The table below gives the distance to the site's neighbours and change in volume per atom of 6 point defects in crystals that contain nitrogen, all calculated with r2SCAN+D3(BJ) in GPAW 26.7.0.

| crystal | crystal structure | defect | mean distance to neighbours (Å) | change in volume (%) |
|---|---|---|---|---|
| B4PN3 | Cm | Si-doped, cell of 32 atoms | 1.899 | 4.954 |
| AlN | wurtzite | 25% C, −0.5% biaxial strain in the (0001) plane | 1.993 | 4.318 |
| Ga3AlN4 | Pm | 25% C | 2.012 | 3.656 |
| B2PN | P-4m2 | 25% Si | 2.041 | 12.258 |
| AlGaAsN | P3m1 | 25% Mg | 2.084 | 1.572 |
| InAlN2 | P3m1 | 16.7% Cd | 2.214 | -0.152 |

The change in volume per atom and the distance to the site's neighbours broadly move in opposite directions: where the former is larger, the latter is usually smaller. One exception is B2PN with 25% Si: its change in volume per atom of 12.258 % is larger than the 4.318 % of AlN with 25% C, but its distance to the site's neighbours, 2.041 Å, is larger than that of AlN with 25% C, 1.993 Å. The distance to the site's neighbours is largest for InAlN2 with 16.7% Cd and smallest for Si-doped B4PN3, the two values being 2.214 Å and 1.899 Å.